Computed change in volume per atom and distance to the site's neighbours for point defects in crystals that contain indium

The table lists the change in volume per atom and distance to the site's neighbours of 16 point defects in crystals that contain indium, calculated with PBE in VASP 6.6.1.

```
crystal,crystal structure,defect,change in volume (%),mean distance to neighbours (Å)
YScInN3,Imm2,"Ti-doped, −1% biaxial strain in the (100) plane, cell of 30 atoms",-0.49,2.23
Ga3InSb4,Amm2,6.25% Sn,0.00,2.71
GaInAsP,Pm,"Ge-doped, cell of 24 atoms",0.07,2.58
Sc2InN3,P-3m1,"Hf-doped, cell of 36 atoms",0.10,2.23
GaInAs2,P-4m2,12.5% Ge,0.17,2.56
AlInSbP,R3m,"Si-doped, cell of 28 atoms",0.52,2.55
ScIn3O6,R3,"Sn-doped, cell of 30 atoms",0.79,2.15
InNi2SbO6,R3,25% Zn,0.88,2.15
Y2Sc2InN5,I4/mmm,10% C,1.03,2.37
In2Pd2Bi,P3m1,8.33% Pb,1.19,2.95
Al3Ga2InN6,P3m1,"Ge-doped, cell of 36 atoms",1.29,1.93
GaInSbAs,R3m,14.3% Sn,1.95,2.76
Ga2In2SbAs3,Amm2,25% Pb,2.80,2.82
AlIn5N6,P3m1,"As-doped, cell of 48 atoms",2.81,2.49
Sc5InN6,Cmmm,"Ge-doped, cell of 24 atoms",6.78,2.50
InS,Pnnm,25% As,10.50,2.66
```

The largest change in volume per atom in the table belongs to InS with 25% As (10.50 %), the smallest change in volume per atom to Ti-doped YScInN3 (-0.49 %). Compared across the table, change in volume per atom and distance to the site's neighbours follow no evident pattern.